Table of outward shift of the neighbours, maximum shift of a host atom and defect formation energy for point defects in crystals that contain selenium

This table holds calculated outward shift of the neighbours, maximum shift of a host atom and defect formation energy for 12 point defects in crystals that contain selenium. I ran the calculations in MACE at the MACE-MPA-0+D3(BJ) level.

| crystal | crystal structure | defect | mean outward shift of neighbours (Å) | max. shift of a host atom (Å) | defect formation energy (eV) |
|---|---|---|---|---|---|
| ZrHf2SeS5 | P3m1 | Zr vacancy, cell of 35 atoms | 0.024 | 0.88 | 6.629 |
| GaSe | R3m | Se-on-Ga antisite (site 1 of 2), +2% biaxial strain in the (0001) plane, cell of 28 atoms | 0.209 | 0.44 | 0.966 |
| Mo2SeS3 | Pmn2_1 | Mo vacancy (next to 3 S and 3 Se), cell of 23 atoms | -0.126 | 0.21 | 4.669 |
| GaInSe2 | P3m1 | Ga-on-In antisite (site 3 of 3), cell of 36 atoms | -0.149 | 0.18 | -0.278 |
| WMoSe4 | Pmmn | Se-on-Mo antisite, cell of 24 atoms | 0.116 | 0.16 | 3.984 |
| Sb2Se3 | Pnma | Sb-on-Se antisite (3-fold site), cell of 40 atoms | 0.002 | 0.14 | 1.694 |
| BiSbTeSe2 | R3m | Bi-on-Sb antisite, cell of 35 atoms | 0.060 | 0.11 | -0.324 |
| W4TeSe7 | Pm | Se vacancy (site 7 of 7), cell of 23 atoms | -0.040 | 0.10 | 3.109 |
| Sb2TeSe2 | R-3m | Te-on-Sb antisite, +1% biaxial strain in the (0001) plane, cell of 35 atoms | 0.013 | 0.08 | 0.809 |
| Al3Ga5Se4S4 | P3m1 | Al-on-Ga antisite (site 2 of 5), cell of 48 atoms | -0.007 | 0.04 | -0.199 |
| Ga4Se3S | P3m1 | S-on-Se antisite (site 2 of 3), +2% biaxial strain in the (0001) plane, cell of 32 atoms | -0.035 | 0.03 | -0.208 |
| AlGaCu2Se4 | I-4 | Ga-on-Al antisite, cell of 40 atoms | 0.028 | 0.03 | 0.546 |

No crystal here has an outward shift of the neighbours above that of the Se-on-Ga antisite in GaSe (0.209 Å) or below that of the Ga-on-In antisite in GaInSe2 (-0.149 Å). I see no clear relation between the maximum shift of a host atom and the outward shift of the neighbours in this table.